### Formation energy and transverse speed of sound of crystals that contain germanium

Calculations with PET-OMAD-S in UPET give the formation energy and transverse speed of sound of the 13 crystals that contain germanium shown in the table.

```
crystal            formation energy (eV/atom)  transverse speed of sound (km/s)
GeSn2Pb4C (P-4m2)                        0.66                               1.2
Si4GeSn2C5 (Pm)                          0.20                               4.5
Si11Ge (Pmm2)                            0.00                               4.4
ZnGeP2 (I-42d)                          -0.21                               3.3
GeSnSeS3 (C2/m)                         -0.32                               2.5
Cd2Ag4GeSnS8 (Pm)                       -0.35                               1.8
Ta2SiGe3 (C2)                           -0.36                               3.1
Zr4AlGe (P-6m2)                         -0.52                               2.9
LaCdGe (P6_3mc)                         -0.55                               2.3
ZrTiSiGe (Pmmm)                         -0.58                               2.5
BaScGeH (P-6m2)                         -0.59                               2.4
Pt2SiGe (P2_1/c)                        -0.62                               2.1
Sc2GeS4 (I-4m2)                         -1.42                               3.4
```

Among these crystals the formation energy is highest for GeSn2Pb4C (0.66 eV/atom) and lowest for Sc2GeS4 (-1.42 eV/atom). The table shows no clear relation between formation energy and transverse speed of sound. For the 4 crystals that contain tin, the mean formation energy is 0.05 eV/atom, against -0.54 eV/atom for the others.